## Calculated elastic constant C44, Poisson's ratio and density of states near the Fermi level for crystals that contain hafnium

This table gives 13 crystals that contain hafnium with their elastic constant C44, Poisson's ratio and density of states near the Fermi level, calculated in VASP with PBE.

| crystal | structure | C44 (GPa) | Poisson's ratio | DOS within 0.2 eV of the Fermi level (states/eV per atom) |
|---|---|---|---|---|
| HfTi2C3 | I4/mmm | 161.84 | 0.2073 | 0.14 |
| Hf3InN4 | Pm-3m | 87.04 | 0.2875 | 0.28 |
| Hf3CrN4 | Pm-3m | 130.93 | 0.2399 | 0.31 |
| HfWC | P3m1 | 110.25 | 0.2859 | 0.33 |
| Hf3TiCN3 | P4mm | 147.32 | 0.2232 | 0.33 |
| HfMoCN | P3m1 | 135.59 | 0.2504 | 0.37 |
| Hf3TiN4 | Pm-3m | 132.35 | 0.2449 | 0.38 |
| HfTi2CN2 | I4/mmm | 172.17 | 0.2105 | 0.38 |
| ScHfRu2 | P4/mmm | 64.06 | 0.2930 | 0.45 |
| HfVN2 | P4/mmm | 116.25 | 0.2414 | 0.71 |
| HfIr3 | Cu3Au type | 207.36 | 0.2646 | 0.71 |
| Hf2Co | antifluorite | 7.62 | 0.4096 | 0.88 |
| HfRh3 | Cu3Au type | 151.29 | 0.2745 | 0.90 |

The Poisson's ratio of Hf2Co, 0.4096, is the highest in the table. That of HfTi2C3, 0.2073, is the lowest. Crystals with a higher Poisson's ratio mostly have a lower elastic constant C44, with some exceptions. Compare HfIr3 and Hf3CrN4. HfIr3 has a higher Poisson's ratio (0.2646 vs 0.2399), but its elastic constant C44 is higher: 207.36 GPa vs 130.93 GPa. A further exception is HfRh3 versus HfVN2. Despite the higher Poisson's ratio of HfRh3, 0.2745 against 0.2414, its elastic constant C44 is higher, 151.29 GPa against 116.25 GPa. Crystals that contain titanium (4 of them) average 0.2215 in Poisson's ratio. The others average 0.2830.